Films with (001) faces compared by surface energy and mean nearest-neighbour distance

For 18 films with (001) faces, surface energy and mean nearest-neighbour distance were calculated with SevenNet-0 in SevenNet 0.13.0 and are tabulated below.

| crystal | crystal structure | film | surface energy (J/m²) | mean nearest-neighbour distance (Å) |
|---|---|---|---|---|
| ScBi(001) | rock salt | 9.0 Å | 0.520 | 2.9571 |
| SnAs(001) | rock salt | 14.3 Å | 0.188 | 2.8148 |
| Nb(001) | bcc | 6.6 Å | 2.625 | 2.7943 |
| Ta2NbGe6(001) | C222 | 6.8 Å | 1.169 | 2.6680 |
| Fe2NiPt3(001) | P2/m | 13.2 Å | 1.305 | 2.5704 |
| CoRh(001) | C2/m | 7.9 Å | 1.926 | 2.5118 |
| FeMo2(001) | Fmmm | 6.4 Å | 2.827 | 2.5066 |
| Ni(001) | fcc | 3.5 Å | 2.136 | 2.4548 |
| Co4Ni(001) | Immm | 12.2 Å | 2.170 | 2.4482 |
| Co(001) | Fd-3m | 7.5 Å | 2.234 | 2.3291 |
| ZrN(001) | rock salt | 4.6 Å | 1.121 | 2.1540 |
| SnF2(001) | P4_12_12 | 8.5 Å | 0.028 | 2.1074 |
| NbC(001) | rock salt | 4.4 Å | 1.103 | 2.0944 |
| W2C(001) | Pbcn | 10.4 Å | 3.932 | 2.0863 |
| HfO2(001) | I4_1/amd | 13.1 Å | 1.257 | 2.0708 |
| HfTiO4(001) | P2/c | 10.1 Å | 1.055 | 1.9447 |
| CsClO4(001) | F-43m | 16.2 Å | 0.052 | 1.7794 |
| ScBN2(001) | C2/m | 14.6 Å | 0.747 | 1.6343 |

The mean nearest-neighbour distance is largest for ScBi(001), at 2.9571 Å, and smallest for ScBN2(001), at 1.6343 Å. The mean nearest-neighbour distance appears unrelated to the surface energy within this set.